Using Quantum ESPRESSO with LDA, we computed the Debye temperature, formation energy, bulk modulus and density of 14 crystals that contain scandium. The results are listed in the table.

| crystal | structure | elastic Debye temperature (K) | formation energy (eV/atom) | bulk modulus (GPa) | density (g/cm³) |
|---|---|---|---|---|---|
| ScZr2B6 | R-3m | 1009.98 | -1.045 | 245.1 | 5.5 |
| YScAlN3 | P3m1 | 749.77 | -1.851 | 215.4 | 5.1 |
| YScN2 | Pmmn | 738.41 | -2.154 | 200.3 | 5.4 |
| YScN2 | P4/mmm | 746.18 | -2.137 | 197.1 | 5.4 |
| Y2ScAlN4 | Cmmm | 704.12 | -1.754 | 190.7 | 5.2 |
| ScPt | CsCl type | 256.35 | -1.234 | 162.4 | 11.8 |
| ScNiAs | half-Heusler | 469.51 | -1.078 | 140.6 | 6.4 |
| Sc3Au2Pt | P-3m1 | 245.51 | -0.980 | 139.5 | 11.3 |
| Sc4Cu3Ag | Im-3m | 342.84 | -0.274 | 107.2 | 6.0 |
| ScCuSn | half-Heusler | 383.63 | -0.635 | 105.6 | 6.7 |
| Sc4CuAg3 | Im-3m | 296.40 | -0.300 | 104.6 | 6.5 |
| Sc2ZnCd | Heusler | 328.88 | -0.355 | 89.6 | 5.9 |
| LaSc3As4 | Pm-3m | 364.15 | -1.331 | 86.7 | 5.5 |
| ScCd | CsCl type | 293.15 | -0.360 | 86.3 | 6.5 |

ScZr2B6 came out with the highest bulk modulus, 245.1 GPa, and ScCd with the lowest bulk modulus, 86.3 GPa. When the crystals were compared, those with a higher Debye temperature mostly also had a higher bulk modulus. This did not hold for LaSc3As4 and ScPt. The Debye temperature of LaSc3As4 was higher, 364.15 K against 256.35 K, yet its bulk modulus was lower, 86.7 GPa against 162.4 GPa. The 4 crystals that contain yttrium had a mean bulk modulus of 200.9 GPa, while the mean for the remaining crystals was 126.8 GPa.